Mean nearest-neighbour distance, maximum zone-centre phonon frequency without LO shift and minimum optical phonon frequency calculated for crystals of space group R3m that contain selenium

This table records the calculated mean nearest-neighbour distance, maximum zone-centre phonon frequency without LO shift and minimum optical phonon frequency for 7 crystals of space group R3m that contain selenium. All calculations were done with PBE+D3(BJ) in Quantum ESPRESSO.

```
crystal    mean nearest-neighbour distance (Å)  max. phonon at Γ, no LO shift (cm⁻¹)  min. optical phonon at Γ (cm⁻¹)
BiSbTe2Se                               3.0173                                169.95                             45.3
Sb2TeSe2                                2.9095                                189.87                             51.0
BiAsTeSe2                               2.8075                                197.93                             54.0
HgPbSe2                                 2.7183                                168.44                             17.5
InSe                                    2.6593                                221.55                             38.4
GaInSe2                                 2.5690                                264.46                             46.1
GaInSeS                                 2.5090                                292.40                             49.5
```

BiSbTe2Se gave the largest mean nearest-neighbour distance of all the crystals listed (3.0173 Å), and GaInSeS gave the smallest mean nearest-neighbour distance (2.5090 Å). On the whole, the maximum zone-centre phonon frequency without LO shift was lower where the mean nearest-neighbour distance was larger, although the tendency was not strict. Against this tendency, Sb2TeSe2 had a larger mean nearest-neighbour distance than HgPbSe2 (2.9095 Å against 2.7183 Å) but a maximum zone-centre phonon frequency without LO shift that was higher (189.87 cm⁻¹ against 168.44 cm⁻¹).